**Sheets that contain hafnium: minimum direct gap, electron affinity and energy above the bulk**

Calculated minimum direct gap, electron affinity and energy above the bulk of 10 sheets that contain hafnium (PBE+D3(BJ), the unnamed code).

| crystal | form | minimum direct gap (eV) | electron affinity (eV) | energy above the bulk (J/m²) |
|---|---|---|---|---|
| HfSeS | 5 layers | 1.511 | 5.13 | 0.45 |
| Zr3HfSe8 | 3 layers | 0.250 | 5.24 | 0.47 |
| HfPt2Se6 | single layer | 0.972 | 4.43 | 0.50 |
| Zr3HfS8 | 2 layers | 1.013 | 5.36 | 0.45 |
| HfBrN | single layer | 2.135 | 3.96 | 0.25 |
| HfS2 | 2 layers | 2.006 | 5.19 | 0.41 |
| Hf3Se5S | 3 layers | 0.626 | 5.06 | 0.46 |
| Zr3Hf2S10 | single layer | 1.129 | 5.27 | 0.40 |
| Hf3SeS5 | single layer | 1.119 | 5.08 | 0.39 |
| Zr2HfSe6 | 4 layers | 1.014 | 5.23 | 0.47 |

In most cases a crystal with a larger minimum direct gap has a lower energy above the bulk. The trend does not hold for HfSeS and Hf3SeS5. HfSeS has the larger minimum direct gap, 1.511 eV against 1.119 eV, but its energy above the bulk is higher, 0.45 J/m² against 0.39 J/m². HfBrN has the largest minimum direct gap (2.135 eV), Zr3HfSe8 the smallest minimum direct gap (0.250 eV).